This entry gives densities of states at the Fermi level for 12 crystals of three elements. The values come from LDA calculations in Quantum ESPRESSO 7.5. Relaxation of the structures was done earlier, with PBE. Mean atomic mass does not depend on the calculations. The formula fixes it.

| crystal | structure | mean atomic mass (u) | DOS at the Fermi level (states/eV per atom) |
|---|---|---|---|
| WMoN2 | P3m1 | 77.0 | 0.34 |
| Ga2SbP | P3m1 | 73.0 | 0.07 |
| WSnS5 | I4mm | 66.1 | 0.44 |
| VWN2 | P3m1 | 65.7 | 0.37 |
| TiWN2 | P3m1 | 64.9 | 0.59 |
| VWS4 | Cmmm | 60.5 | 0.91 |
| IrMoO4 | Cmmm | 58.7 | 0.51 |
| WMoO4 | Cmmm | 57.3 | 0.29 |
| TaVO4 | Cmmm | 49.3 | 0.58 |
| TiAl6Mo | P4/mmm | 38.2 | 0.37 |
| LaB5C | P4mm | 29.3 | 0.20 |
| YB5C | P4mm | 22.1 | 0.26 |

VWS4 has the highest density of states at the Fermi level in the table, 0.91 states/eV per atom. Ga2SbP has the lowest density of states at the Fermi level, 0.07 states/eV per atom. Mean atomic mass says little about density of states at the Fermi level in this set. No clear pattern shows. The mean density of states at the Fermi level is 0.62 states/eV per atom over the 3 crystals that contain vanadium. Over the others it is 0.34 states/eV per atom.